### Minimum direct gap, minimum optical phonon frequency and maximum zone-centre phonon frequency without LO shift computed for crystals of space group P-3m1 that contain sulfur

For 9 crystals of space group P-3m1 that contain sulfur, minimum direct gap, minimum optical phonon frequency and maximum zone-centre phonon frequency without LO shift were computed at the rVV10 level with the unnamed plane-wave code, as listed below. Mean atomic mass comes from the formula, not from the calculations.

| crystal | minimum direct gap (eV) | min. optical phonon at Γ (cm⁻¹) | mean atomic mass (u) | max. phonon at Γ, no LO shift (cm⁻¹) |
|---|---|---|---|---|
| ZrPt3S8 | 0.74 | -109.83 | 78 | 328.0 |
| Y2S3 | 2.09 | 87.79 | 55 | 301.2 |
| Hf3TiS8 | 0.44 | -51.86 | 70 | 327.6 |
| Sn3Se2S4 | 0.77 | 22.03 | 71 | 314.8 |
| GeSnS4 | 0.93 | 30.42 | 53 | 352.7 |
| PtSnS4 | 1.24 | 30.56 | 74 | 331.0 |
| ZrSnS4 | 1.49 | 28.03 | 56 | 334.0 |
| V2Pd3S8 | 1.26 | 73.52 | 52 | 549.8 |
| Sc2Ge2S5 | 1.08 | -43.78 | 44 | 336.6 |

Crystals with a higher minimum optical phonon frequency mostly have a larger minimum direct gap as well. Counterexample: PtSnS4, minimum optical phonon frequency 30.56 cm⁻¹, minimum direct gap 1.24 eV, against ZrSnS4, minimum optical phonon frequency 28.03 cm⁻¹, minimum direct gap 1.49 eV. The minimum optical phonon frequency is higher for PtSnS4, the minimum direct gap smaller. Of all entries, Y2S3 reaches the largest minimum direct gap (2.09 eV), while Hf3TiS8 has the smallest (0.44 eV). The table lists imaginary phonon frequencies as negative numbers. Any such entry means the structure is not stable in this form.